## Lattice parameter a, density and lattice parameter b for a set of crystals of space group Pmmm that contain copper

The table below lists the lattice parameter a, density and lattice parameter b of 13 crystals of space group Pmmm that contain copper, as calculated with EAM in LAMMPS 22 Jul 2025. The mean atomic mass in the table is not a result of the calculations. It follows directly from the chemical formula.

| crystal | a (Å) | mean atomic mass (u) | density (g/cm³) | b (Å) |
|---|---|---|---|---|
| TaCuAgPt | 2.85 | 136.86 | 14.51 | 4.65 |
| NiCuAgPt | 2.77 | 106.30 | 13.13 | 4.37 |
| Al5Cu | 2.81 | 33.08 | 3.45 | 4.00 |
| NiCu3 | 2.52 | 62.33 | 8.83 | 3.66 |
| CoCu2Pt | 2.55 | 95.28 | 13.30 | 3.64 |
| NiCu8Pt3 | 3.60 | 96.03 | 13.55 | 3.64 |
| CoCuPt2 | 2.66 | 128.16 | 16.58 | 3.63 |
| CoCu7 | 2.55 | 62.97 | 8.91 | 3.61 |
| Cu3Pd | 2.65 | 74.26 | 9.69 | 3.61 |
| CoNi2Cu3 | 2.52 | 61.16 | 8.90 | 3.57 |
| CoNiCuPt | 3.63 | 94.06 | 13.34 | 3.56 |
| Fe2Ni5Cu | 3.56 | 58.59 | 8.66 | 3.55 |
| Al2Cu | 2.72 | 39.17 | 4.71 | 3.53 |

In most cases, the crystals whose mean atomic mass is higher are also those whose density is higher. One exception is NiCuAgPt. Its mean atomic mass of 106.30 u exceeds the 94.06 u of CoNiCuPt, while its density, at 13.13 g/cm³, is lower than that of CoNiCuPt, at 13.34 g/cm³. For the 6 crystals that contain platinum, the mean density amounts to 14.07 g/cm³, compared with 7.59 g/cm³ for the remainder of the table. Calculations such as these cannot tell us whether every crystal listed can actually be made, and some are known only on paper.